**Summary of change in volume per atom, maximum atomic spin moment, substitution energy and distance to the site's neighbours across point defects in crystals that contain barium**

This table holds change in volume per atom, maximum atomic spin moment, substitution energy and distance to the site's neighbours of 10 point defects in crystals that contain barium, each computed with PBEsol using the unnamed code.

```
crystal,crystal structure,defect,change in volume (%),max. spin moment of an atom (μB),substitution energy (eV),mean distance to neighbours (Å)
Ba2Mn3As2O2,I-4m2,"Ge-doped, cell of 36 atoms",0.02,3.48,0.93,2.4710
Ba3V2O8,R-3m,"Zr-doped, cell of 26 atoms",2.98,0.36,2.11,1.9453
Ba2TiRuO6,Fm-3m,"V-doped, cell of 40 atoms",-0.69,1.05,1.97,1.9386
BaRuO3,cubic perovskite,"Na-doped, cell of 35 atoms",-1.55,0.71,3.24,2.8089
BaInBO3F2,P-62c,"Be-doped, cell of 48 atoms",0.45,0.10,3.37,1.5312
BaWO4,I4_1/a,"Cs-doped, cell of 24 atoms",4.05,0.09,5.71,2.9153
Ba3HfTi2O9,Cmm2,"P-doped, cell of 30 atoms",8.52,0.38,7.98,2.4918
BaTiO3,R3m,"Na-doped, cell of 45 atoms",-0.96,0.04,4.76,2.8207
BaScIO2,Cmcm,"Te-doped, cell of 30 atoms",0.29,0.55,2.38,3.9657
BaNi2As2O8,R-3,"Al-doped, cell of 52 atoms",0.31,1.51,-4.62,1.9128
```

Where the maximum atomic spin moment is larger, the substitution energy is lower in most cases. The comparison between Na-doped BaRuO3 and Zr-doped Ba3V2O8 breaks the pattern. The maximum atomic spin moment is 0.71 μB for Na-doped BaRuO3 and 0.36 μB for Zr-doped Ba3V2O8, but the substitution energy of Na-doped BaRuO3, 3.24 eV, is higher than the 2.11 eV found for Zr-doped Ba3V2O8. The mean substitution energy is 4.90 eV among the 3 crystals that contain titanium and 1.87 eV among the rest. For each defect: neutral charge, atoms added or removed via the pure elements.